# Minimum direct gaps across crystals of two elements

The table below covers 10 crystals of two elements. The minimum direct gaps in it were calculated with rMGGAC, using VASP 6.6.1. We took the structures as relaxed with r2SCAN and then ran the calculations on them. Keep in mind that the mean atomic mass comes from the formula, not from the calculations.

```
crystal    structure  mean atomic mass (u)  minimum direct gap (eV)
CaO2          I4/mmm                  24.0                      4.0
AlAs     zinc blende                  51.0                      3.7
HfO2            Pnma                  70.2                      4.0
Y2S3           P-3m1                  54.8                      2.8
Al2Ru           Fddd                  51.7                      1.4
Ta2O5           C2/c                  63.1                      3.9
SnO2          rutile                  50.2                      2.3
In2S3          P-3m1                  65.2                      1.8
SiC           P6_3mc                  20.0                      3.8
InP      zinc blende                  72.9                      2.0
```

If you try to match minimum direct gap against mean atomic mass, nothing systematic comes out here. Take the 4 crystals that contain oxygen. Their mean minimum direct gap is 3.5 eV. For the remaining crystals it's 2.6 eV.